Calculated bulk modulus, elastic constant C13, elastic constant C33 and estimated Vickers hardness of crystals that contain gallium

For 11 crystals that contain gallium, UPET 0.3.1 calculations at the PET-OMat-S+D3(BJ) level give the bulk modulus, elastic constant C13, elastic constant C33 and estimated Vickers hardness shown below.

| crystal | bulk modulus (GPa) | C13 (GPa) | C33 (GPa) | estimated Vickers hardness (GPa) |
|---|---|---|---|---|
| Ga3In2P5 (R3m) | 73 | 39 | 149.6 | 5.8 |
| Al2GaSbP2 (I-4m2) | 71 | 55 | 105.3 | 5.5 |
| GaIn2Sb3 (I-4m2) | 44 | 36 | 60.4 | 3.1 |
| GaIn2Sb3 (P3m1) | 44 | 26 | 81.5 | 2.9 |
| Ga3InAs4 (P-4m2) | 63 | 49 | 93.8 | 5.0 |
| Ga2InP3 (P3m1) | 74 | 40 | 152.0 | 6.0 |
| Ga2InAs3 (P6_3mc) | 60 | 29 | 132.4 | 4.6 |
| Ga2InSb3 (P6_3mc) | 45 | 22 | 96.2 | 3.5 |
| Ga2InAs3 (P3m1) | 60 | 33 | 122.8 | 4.7 |
| Ga2InP3 (P6_3mc) | 75 | 37 | 163.3 | 6.1 |
| Ga2InSb3 (P3m1) | 46 | 25 | 88.8 | 3.5 |

The highest estimated Vickers hardness belongs to Ga2InP3 (P6_3mc) (6.1 GPa), the lowest to GaIn2Sb3 (P3m1) (2.9 GPa). The estimated Vickers hardness is mostly higher where the bulk modulus is higher.